Worked example: densities of states near the Fermi level of crystals of space group P-6m2

Here we look at 8 crystals of space group P-6m2. Their densities of states near the Fermi level were calculated with revTPSS, using VASP, and are collected in the table. Before these calculations, the structures were relaxed with a different method, rev-vdW-DF2. The mean atomic mass in the table is simply derived from the formula of each crystal.

```
crystal    mean atomic mass (u)  DOS within 0.2 eV of the Fermi level (states/eV per atom)
NbReSe2S2                  83.5                                                      0.669
ReWSe2S2                   98.7                                                      0.386
NbWTe4                    131.2                                                      0.540
TaSnTe4                   135.0                                                      0.825
WSnTe4                    135.5                                                      0.379
ReSnTe4                   135.9                                                      0.701
TaWTe4                    145.9                                                      0.522
ReWTe4                    146.7                                                      0.574
```

Of the crystals in the table, TaSnTe4 has the highest density of states near the Fermi level, 0.825 states/eV per atom, and WSnTe4 the lowest, 0.379 states/eV per atom. Comparing the mean atomic mass and the density of states near the Fermi level column, we find no clear trend between them.

A mean density of states near the Fermi level of 0.480 states/eV per atom is found for the 5 crystals that contain tungsten, and one of 0.732 states/eV per atom for the rest. Compare WSnTe4 with ReSnTe4. Their mean atomic masses are almost equal, 135.5 u and 135.9 u, while their densities of states near the Fermi level differ clearly: 0.379 states/eV per atom against 0.701 states/eV per atom.